Crystals of space group P-6m2: minimum direct gaps

For 9 crystals of space group P-6m2 I calculated the minimum direct gaps with HSE06@PBE, using GPAW 26.7.0, and collected the results in the table below. The crystal structures were relaxed beforehand with r2SCAN, not with the method used for these values. The mean atomic mass column needs no calculation at all, since the formula fixes it.

```
crystal    mean atomic mass (u)  minimum direct gap (eV)
Mg2PBr                     39.9                    1.619
HfGeO4                     52.5                    6.168
Cs6S2ICl                  102.4                    2.759
RbCdHCO3                   37.0                    2.663
SrSn2PbO6                  62.8                    4.087
CsCdHCO3                   43.8                    2.272
NaCdCO3F                   30.6                    4.016
KCdHCO3                    30.4                    3.053
MgPbSeS                    85.6                    1.512
```

In this set, HfGeO4 has the largest minimum direct gap, 6.168 eV, and MgPbSeS the smallest, 1.512 eV. There is no clear trend linking mean atomic mass and minimum direct gap among the entries here.